### Table of minimum direct gap and effective electron mass for crystals that contain scandium

Calculated minimum direct gap and effective electron mass (method revPBE, code VASP) are tabulated for 7 crystals that contain scandium. The crystal structures had been relaxed beforehand with PBEsol. The mean atomic mass follows directly from the composition and is not a calculated quantity.

| crystal | minimum direct gap (eV) | mean atomic mass (u) | electron mass (mₑ) |
|---|---|---|---|
| LaScSi2O7 (C2) | 5.015 | 32.00 | 2.5 |
| Sc2SiGeO7 (Cm) | 4.723 | 27.51 | 2.4 |
| Sc2O3 (R-3c) | 4.379 | 27.58 | 1.6 |
| ScInSiGeO7 (P1) | 3.536 | 33.86 | 0.5 |
| Sc2ZnO4 (spinel) | 3.129 | 31.33 | 0.4 |
| Sc2GaInO6 (R3) | 3.600 | 37.04 | 0.4 |
| Sc2GaIn2N5 (R3m) | 1.538 | 45.93 | 0.4 |

The effective electron mass follows the minimum direct gap in most cases: a larger minimum direct gap, a larger effective electron mass. Sc2GaInO6 has a larger minimum direct gap than ScInSiGeO7, 3.600 eV against 3.536 eV, but a smaller effective electron mass, 0.4 mₑ against 0.5 mₑ. This runs against the trend.

Of the entries, 3 contain indium. Their mean minimum direct gap is 2.891 eV, compared with 4.311 eV for the remainder. LaScSi2O7 has the largest minimum direct gap in the table (5.015 eV), and Sc2GaIn2N5 has the smallest minimum direct gap (1.538 eV).